Films that contain oxygen and their calculated ionisation energy, minimum direct gap and electron affinity

This table contains the ionisation energy, minimum direct gap and electron affinity of 16 films that contain oxygen. All values were obtained from calculations with LDA in GPAW 26.7.0. The calculations were performed on crystal structures that had first been relaxed with PBEsol.

| crystal | crystal structure | film | ionisation energy (eV) | minimum direct gap (eV) | electron affinity (eV) |
|---|---|---|---|---|---|
| GeSnO4(001) | P2_1/c | 7.6 Å | 7.399 | 0.8 | 6.56 |
| GaHO2(010) | Pnma | 4.5 Å | 8.590 | 2.7 | 5.94 |
| GaInO3(100) | C2/m | 6.4 Å | 7.134 | 1.9 | 5.23 |
| Ga2O3(100) | – | 12 Å, Ga at the surface | 7.383 | 2.2 | 5.21 |
| SiO2(110) | C222_1 | 13.1 Å | 6.398 | 1.8 | 4.65 |
| WPbO4(001) | I4_1/a | 11.9 Å | 7.368 | 2.9 | 4.53 |
| Hf2SeO3(001) | – | 10 Å, Se at the surface | 6.435 | 2.0 | 4.42 |
| TaAlO4(100) | C2/m | 11.6 Å | 8.022 | 3.8 | 4.31 |
| Cu2O(111) | Pn-3m | 4.9 Å | 5.100 | 0.8 | 4.28 |
| LiGaO2(100) | Pna2_1 | 8.1 Å | 6.070 | 2.0 | 4.14 |
| MgZnO2(11-20) | P3m1 | 6.5 Å | 6.213 | 2.2 | 4.01 |
| LiAlO2(001) | P4_12_12 | 6.3 Å | 6.660 | 3.8 | 2.84 |
| Al5GaO9(0001) | – | 13 Å, Ga at the surface | 6.643 | 4.0 | 2.62 |
| Zr2Hf3O10(100) | – | 9 Å, Zr at the surface | 5.480 | 2.9 | 2.61 |
| HfO2(100) | P4_2/nmc | 5.3 Å | 4.967 | 2.5 | 2.46 |
| MgBeO2(11-20) | P3m1 | 10.5 Å | 5.568 | 3.5 | 2.13 |

Of the crystals in the table, GeSnO4(001) has the largest electron affinity (6.56 eV) and MgBeO2(11-20) the smallest (2.13 eV). As a general tendency, rather than a rule, the crystals with a larger electron affinity are also those with a higher ionisation energy. The tendency does not hold for GaInO3(100) and TaAlO4(100). The electron affinity is 5.23 eV for GaInO3(100) and 4.31 eV for TaAlO4(100), but the ionisation energy of GaInO3(100), 7.134 eV, is lower than the 8.022 eV of TaAlO4(100). The same irregularity appears for Cu2O(111) relative to Al5GaO9(0001). Here Cu2O(111) has the larger electron affinity of the two, with 4.28 eV against 2.62 eV, and yet its ionisation energy is lower, amounting to 5.100 eV as against 6.643 eV for Al5GaO9(0001). Averaged over the 3 crystals that contain hafnium, the electron affinity is 3.16 eV. For the others, the mean is 4.34 eV. TaAlO4(100) and Cu2O(111) have nearly the same electron affinity (4.31 eV and 4.28 eV), yet their ionisation energy differs clearly (8.022 eV against 5.100 eV).